We calculated the lattice parameter a and shear modulus for 8 crystals with the cubic perovskite structure using WC in Quantum ESPRESSO 7.5, and the results are gathered in the table.

| crystal | a (Å) | shear modulus (GPa) |
|---|---|---|
| KCdF3 | 4.3996 | 22 |
| SrZrO3 | 4.1354 | 94 |
| SrHfO3 | 4.1110 | 103 |
| SrSnO3 | 4.0656 | 94 |
| KZnF3 | 4.0555 | 36 |
| KMgF3 | 3.9938 | 46 |
| SrTiO3 | 3.8966 | 117 |
| TiGeO3 | 3.8429 | 89 |

If you sort the entries by lattice parameter a, the shear modulus does not follow any clear pattern. With a lattice parameter a of 4.0656 Å, SrSnO3 is close to KZnF3 at 4.0555 Å. Their shear moduli are not close, though, at 94 GPa and 36 GPa.